Below are the bulk modulus and basal-plane Drude plasma energy of 7 crystals of space group P-6m2. All values were calculated with PBE, using VASP.

\begin{tabular}{lrr}
\hline
crystal & bulk modulus (GPa) & basal-plane Drude plasma energy (eV) \\
\hline
ZrWC2 & 289.5 & 2.80 \\
ZrHfN2 & 254.8 & 3.45 \\
TaNbP2 & 193.4 & 1.84 \\
ZrWSi2 & 146.7 & 4.60 \\
TaInO2 & 97.2 & 5.43 \\
TaInS2 & 53.9 & 4.05 \\
AgSn3 & 50.7 & 7.98 \\
\hline
\end{tabular}

- Highest value of basal-plane Drude plasma energy: AgSn3, 7.98 eV. Lowest value: TaNbP2, 1.84 eV.
- Crystals with a higher basal-plane Drude plasma energy mostly have a lower bulk modulus.
- An exception: ZrWC2, with a higher basal-plane Drude plasma energy than TaNbP2 (2.80 eV against 1.84 eV), has a bulk modulus of 289.5 GPa, which is higher than the 193.4 GPa of TaNbP2.